Band gaps on the k-point mesh of crystals of four elements

We ran PBE+U calculations in VASP 6.6.1 for 10 crystals of four elements. The table shows the resulting band gaps on the k-point mesh. A gap below 0.1 eV counts as zero. Mean atomic masses were not calculated. They were taken from the formulas.

| crystal | structure | gap on the k-point mesh (eV) | mean atomic mass (u) |
|---|---|---|---|
| Na2Ti7V2O19 | C2/m | 1.23 | 26.2 |
| NdFe3B4O12 | C2 | 2.44 | 27.4 |
| RbVNiO4 | Pnma | 3.09 | 37.0 |
| FeCuPdF6 | P4_2nm | 0.13 | 37.8 |
| Mn3Zn2SbO8 | P6_3mc | 0.00 | 39.0 |
| InNiCuF6 | P4_2nm | 0.00 | 39.0 |
| Pr3Mn2Sb3O14 | R-3m | 1.15 | 51.0 |
| Li2CoAg4O4 | P4_2/nmc | 0.00 | 51.7 |
| Gd2Ga2Fe15C3 | R-3m | 0.00 | 60.3 |
| LiGd4Mg3Cd4 | Amm2 | 0.00 | 96.5 |

A higher mean atomic mass mostly goes with a smaller band gap on the k-point mesh here. The tendency does not hold for RbVNiO4 compared with Na2Ti7V2O19. RbVNiO4 has the higher mean atomic mass, 37.0 u against 26.2 u. Its band gap on the k-point mesh of 3.09 eV is still larger than the 1.23 eV of Na2Ti7V2O19. Among the entries, 6 contain oxygen. Their band gap on the k-point mesh averages 1.32 eV, while the other crystals average 0.03 eV.